**Crystals that contain nitrogen: calculated Poisson's ratio, elastic constant C13 and bulk modulus**

This table holds calculated values, not measured ones: the Poisson's ratio, elastic constant C13 and bulk modulus of 8 crystals that contain nitrogen, obtained with r2SCAN in the unnamed code. I did not calculate the mean atomic mass. It comes directly from the chemical formula.

```json
[
  {"crystal": "Ga2InAs2N (P3m1)", "Poisson's ratio": 0.4094, "C13 (GPa)": 48, "bulk modulus (GPa)": 77, "mean atomic mass (u)": 69.69},
  {"crystal": "NbRuCN (R3m)", "Poisson's ratio": 0.3520, "C13 (GPa)": 153, "bulk modulus (GPa)": 264, "mean atomic mass (u)": 55.00},
  {"crystal": "MgHfN2 (P3m1)", "Poisson's ratio": 0.3179, "C13 (GPa)": 75, "bulk modulus (GPa)": 183, "mean atomic mass (u)": 57.70},
  {"crystal": "AlIn3P3N (P3m1)", "Poisson's ratio": 0.3004, "C13 (GPa)": 48, "bulk modulus (GPa)": 82, "mean atomic mass (u)": 59.80},
  {"crystal": "ZrTi2TaN4 (P4mm)", "Poisson's ratio": 0.2565, "C13 (GPa)": 132, "bulk modulus (GPa)": 288, "mean atomic mass (u)": 52.99},
  {"crystal": "Sc3In2N5 (I4/mmm)", "Poisson's ratio": 0.2291, "C13 (GPa)": 129, "bulk modulus (GPa)": 201, "mean atomic mass (u)": 43.45},
  {"crystal": "Ti3AlN4 (R-3m)", "Poisson's ratio": 0.2177, "C13 (GPa)": 155, "bulk modulus (GPa)": 287, "mean atomic mass (u)": 28.33},
  {"crystal": "CrMoCN (P-6m2)", "Poisson's ratio": 0.2168, "C13 (GPa)": 200, "bulk modulus (GPa)": 361, "mean atomic mass (u)": 43.49}
]
```

- Crystals with a higher Poisson's ratio mostly have a higher mean atomic mass as well.
- Compare NbRuCN with AlIn3P3N. Although NbRuCN has the higher Poisson's ratio, 0.3520 against 0.3004, its mean atomic mass of 55.00 u is lower than that of AlIn3P3N, 59.80 u.
- The Poisson's ratio ranges from 0.2168 for CrMoCN to 0.4094 for Ga2InAs2N.